# Elastic constant C12, elastic constant C13 and Young's modulus for a set of crystals of space group P-4m2

The table below lists the elastic constant C12, elastic constant C13 and Young's modulus of 16 crystals of space group P-4m2, calculated with GFN1-xTB in tblite.

```
crystal   C12 (GPa)  C13 (GPa)  Young's modulus (GPa)
GeSnC14      158.16     249.00                    567
SiC3          77.44     212.72                    539
TiSi3C4       75.33     133.29                    223
NbSi3C4       72.05     123.99                    210
Ge3C          57.38      66.86                    120
Si14GeSn      41.42      61.72                    107
Al6AsP5       29.57      53.53                     92
Al4As3P       33.25      55.86                     79
Si5Sn3        41.25      59.13                     74
AlIn3P4       45.55      57.77                     69
Ga3AlAs4      26.96      37.67                     66
Ga3InAs4      34.91      48.69                     62
In6AsP5       39.81      54.75                     61
In3AsP2       41.09      53.15                     53
SiGeSn2       60.32      55.31                     44
TaSi3Ge4      51.41      75.13                     32
```

Crystals with a higher elastic constant C13 tend to have a higher elastic constant C12 as well. One exception is Si14GeSn, whose elastic constant C13 of 61.72 GPa is higher than the 55.31 GPa of SiGeSn2, whilst its elastic constant C12, 41.42 GPa, is lower than 60.32 GPa. On average, the elastic constant C12 is 88.07 GPa for the 5 crystals that contain carbon. For the remaining crystals it is 40.50 GPa.